### Worked example: densities of states near the Fermi level of crystals that contain barium

The following table contains calculated values of densities of states near the Fermi level for 10 crystals that contain barium. The calculations were carried out in CP2K 2026.2 with PBE. The column of mean atomic mass was not produced by the calculations. It is simply worked out from the formula.

<table>
<tr><th>crystal</th><th>mean atomic mass (u)</th><th>DOS within 0.2 eV of the Fermi level (states/eV per atom)</th></tr>
<tr><td>BaMg4 (I4/mmm)</td><td>47</td><td>0.739</td></tr>
<tr><td>Ba2TiNbO6 (P4/mmm)</td><td>51</td><td>0.216</td></tr>
<tr><td>BaSrNb2O6 (Fm-3m)</td><td>51</td><td>0.255</td></tr>
<tr><td>Ba2NbPO6 (P4/mmm)</td><td>49</td><td>0.062</td></tr>
<tr><td>Ba2TaAlSe6 (P4/mmm)</td><td>96</td><td>0.215</td></tr>
<tr><td>BaZrFe4P4 (C2/m)</td><td>58</td><td>0.623</td></tr>
<tr><td>BaZrAl4Ge4 (P2/m)</td><td>63</td><td>0.425</td></tr>
<tr><td>Ba2Bi (I4/mmm)</td><td>161</td><td>0.503</td></tr>
<tr><td>BaCr2As2 (I4/mmm)</td><td>78</td><td>0.724</td></tr>
<tr><td>Ba2CaOsO6 (Fm-3m)</td><td>60</td><td>0.466</td></tr>
</table>

The highest density of states near the Fermi level in the table is found for BaMg4 (0.739 states/eV per atom), and the lowest density of states near the Fermi level for Ba2NbPO6 (0.062 states/eV per atom). No clear relation between density of states near the Fermi level and mean atomic mass can be seen in this table. If only the 3 crystals that contain niobium are considered, a mean density of states near the Fermi level of 0.178 states/eV per atom is obtained, compared with 0.528 states/eV per atom for the remaining crystals.